The table lists the work function and density of states near the Fermi level of 9 films that contain titanium, calculated with LDA in GPAW. Before these calculations, all structures were relaxed with PBEsol.

\begin{tabular}{lrrrr}
\hline
crystal & crystal structure & film & work function (eV) & DOS within 0.2 eV of the Fermi level (states/eV per atom) \\
\hline
TiMo(010) & Cmmm & 11.6 Å & 4.8 & 1.17 \\
TiAu2(110) & I4/mmm & 12.1 Å & 5.0 & 0.78 \\
TiSi2(010) & Fddd & 4.1 Å & 4.6 & 0.75 \\
Ti2SiGe(100) & – & 7 Å, Ti at the surface & 4.2 & 0.73 \\
TiH2(101) & I4/mmm & 5.0 Å & 4.5 & 0.70 \\
ZrTiSi2Ge2(100) & C2 & 6.6 Å & 4.3 & 0.57 \\
TiNbC2(11-20) & R-3m & 4.6 Å & 4.3 & 0.55 \\
TiSiGe(110) & Fdd2 & 10.6 Å & 4.5 & 0.51 \\
ZrTiSi2(010) & Pmn2\_1 & 20.1 Å & 2.9 & 0.48 \\
\hline
\end{tabular}

Where the work function is larger, the density of states near the Fermi level is usually higher too. Compare TiSiGe(110) and Ti2SiGe(100): work function 4.5 eV and 4.2 eV, density of states near the Fermi level 0.51 states/eV per atom and 0.73 states/eV per atom. Despite the larger work function, TiSiGe(110) has the lower density of states near the Fermi level. TiMo(010) has the highest density of states near the Fermi level in the table (1.17 states/eV per atom), and ZrTiSi2(010) has the lowest density of states near the Fermi level (0.48 states/eV per atom). Averaged over the 5 crystals that contain silicon, the density of states near the Fermi level is 0.61 states/eV per atom, against 0.80 states/eV per atom for the rest.